**Effective electron mass, formation energy and mean nearest-neighbour distance computed for crystals of four elements**

Calculations with r2SCAN in VASP were carried out for 12 crystals of four elements, and the resulting effective electron mass, formation energy and mean nearest-neighbour distance are tabulated below.

```
crystal              electron mass (mₑ)  formation energy (eV/atom)  mean nearest-neighbour distance (Å)
Cs2CaV4O12 (P4/mmm)                 2.3                      -2.706                               1.8855
LaY3Zr4O14 (R-3m)                   0.8                      -3.846                               2.1404
Rb2KAsCl6 (Fm-3m)                   0.7                      -1.646                               2.7997
LaLuAl2O6 (I-42m)                   0.7                      -3.617                               1.9912
BaCaLi2H6 (Fm-3m)                   0.4                      -0.575                               2.0710
NaLaSi2O6 (P4/mmm)                  0.4                      -2.978                               1.9341
ZrHfSn2O6 (P4mm)                    0.3                      -2.683                               2.0898
GaInAg2O4 (P2/c)                    0.3                      -1.343                               2.0518
Al4InSb4P (I-4)                     0.3                      -0.320                               2.5541
HfSnPb2O6 (Fm-3m)                   0.3                      -2.224                               2.2163
InBi3Te5Se (Cm)                     0.3                      -0.310                               2.9730
GeBi2Te2S2 (Cm)                     0.2                      -0.152                               2.6260
```

The formation energy ranges from -3.846 eV/atom for LaY3Zr4O14 to -0.152 eV/atom for GeBi2Te2S2. Where the effective electron mass is larger, the formation energy is usually lower. An exception is BaCaLi2H6: its effective electron mass is larger than that of ZrHfSn2O6 (0.4 mₑ against 0.3 mₑ), yet its formation energy is higher (-0.575 eV/atom against -2.683 eV/atom). A mean formation energy of -2.771 eV/atom is found for the 7 crystals that contain oxygen, compared with -0.601 eV/atom for the rest. Calculations of this kind do not establish that every crystal listed can be synthesised, and some are known only as hypothetical structures.